We calculated the Debye temperature, band gap and minimum optical phonon frequency of 13 crystals of three elements. The method was PW91, and the program was SIESTA 5.4.2.

| crystal | elastic Debye temperature (K) | band gap (eV) | min. optical phonon at Γ (cm⁻¹) |
|---|---|---|---|
| AlInBi2 (Amm2) | 176.8 | 0.000 | 24.25 |
| Na3LiBr4 (P-43m) | 82.1 | 4.409 | −34.68 |
| Na3LiI4 (P-43m) | 43.8 | 4.024 | −27.85 |
| Mg2CdSb2 (P-3m1) | 120.7 | 0.000 | 61.90 |
| LiBiTe2 (R-3m) | 184.3 | 1.085 | 55.01 |
| CuAg5Sn2 (Pmm2) | 204.2 | 0.000 | 49.62 |
| Y2InN3 (P-3m1) | 495.4 | 1.313 | 88.83 |
| ScAlO3 (R3c) | 776.0 | 4.694 | 231.13 |
| TaInO2 (P-6m2) | 327.2 | 0.000 | 35.99 |
| Li2InNi (F-43m) | 305.8 | 0.000 | 155.04 |
| Al2CuAg (Imm2) | 333.3 | 0.000 | 95.77 |
| KMgAs (P4/nmm) | 280.9 | 1.149 | 92.36 |
| ZrGeO4 (Cmmm) | 622.6 | 1.033 | 104.65 |

The minimum optical phonon frequency generally increases with the Debye temperature. This holds for most, though not necessarily all, of the crystals. An example against the trend is Y2InN3. Its Debye temperature of 495.4 K exceeds the 305.8 K of Li2InNi. Its minimum optical phonon frequency of 88.83 cm⁻¹ is nonetheless lower than that of Li2InNi, which is 155.04 cm⁻¹. Of all crystals listed, ScAlO3 has the highest Debye temperature (776.0 K). Na3LiI4 has the lowest Debye temperature (43.8 K). 3 crystals in the table contain oxygen. Their mean Debye temperature is 575.3 K. The remaining crystals average 222.7 K. Negative values in the phonon table stand for imaginary frequencies. An imaginary frequency shows that the structure is not stable in this form.